### A table of net spin moment per atom and volume per atom for crystals that contain lead

Here we look at 7 crystals that contain lead. For each one, the table gives the net spin moment per atom and volume per atom as calculated with PBEsol using GPAW.

```
crystal            net moment per atom (μB)  volume per atom (Å³)
Fe2SnPbO6 (Fm-3m)                       0.6                  11.1
MnCo3Si3Pb (R3)                         0.3                  12.6
Rh2Pb2O5 (P4/mmm)                       0.2                  13.5
Ir2Pb2O5 (P4/mmm)                       0.2                  13.7
Ba2FePbO6 (Fm-3m)                       0.4                  13.8
Hf3Fe3GePb2 (P-6)                       0.5                  17.5
HfFePb (P-62m)                          0.4                  18.4
```

Here is another way to group the data. Taking only the 4 crystals that contain iron, the mean net spin moment per atom is 0.5 μB. All the others give 0.2 μB. Comparing net spin moment per atom and volume per atom in this table, no clear relation between the two appears.

Remember that some of these crystals exist only on paper, and calculations of this kind do not show whether all of them can be made.